This table covers 10 films that contain carbon. For each, the band gap and ionisation energy were computed with PBE. GPAW was used.

<table>
<tr><th>crystal</th><th>crystal structure</th><th>film</th><th>band gap (eV)</th><th>ionisation energy (eV)</th></tr>
<tr><td>Al2CS(11-20)</td><td>R-3m</td><td>6.4 Å</td><td>0.5</td><td>4.69</td></tr>
<tr><td>Ge3C(11-20)</td><td>P6_3mc</td><td>9.1 Å</td><td>0.2</td><td>4.34</td></tr>
<tr><td>SiC(10-10)</td><td>wurtzite</td><td>16.1 Å, H-capped</td><td>2.5</td><td>4.92</td></tr>
<tr><td>GeSiC2(110)</td><td>I-42d</td><td>6.4 Å, H-capped</td><td>2.6</td><td>4.90</td></tr>
<tr><td>NaLiC2(100)</td><td>Imm2</td><td>6.1 Å</td><td>3.4</td><td>5.02</td></tr>
<tr><td>Si3Ge3SnC(010)</td><td>Cm</td><td>3.8 Å</td><td>0.7</td><td>4.90</td></tr>
<tr><td>SnC(11-20)</td><td>wurtzite</td><td>3.6 Å, H-capped</td><td>3.6</td><td>5.45</td></tr>
<tr><td>CsCSN(100)</td><td>–</td><td>8 Å, S at the surface</td><td>4.0</td><td>5.43</td></tr>
<tr><td>LiBC5(010)</td><td>Amm2</td><td>7.6 Å</td><td>0.6</td><td>5.27</td></tr>
<tr><td>Si5Ge2C(100)</td><td>I-4</td><td>10.5 Å</td><td>0.4</td><td>4.83</td></tr>
</table>

On the whole, the ionisation energy is higher in crystals whose band gap is larger. The trend is not without exceptions. Against this tendency, the ionisation energy of GeSiC2(110) (4.90 eV) is lower than that of LiBC5(010) (5.27 eV), although GeSiC2(110) has a larger band gap (2.6 eV against 0.6 eV).

The crystals that contain germanium number 4. A mean ionisation energy of 4.74 eV is found for them, against 5.13 eV for the rest. Of all entries, the ionisation energy of SnC(11-20) is highest (5.45 eV). That of Ge3C(11-20) is lowest (4.34 eV).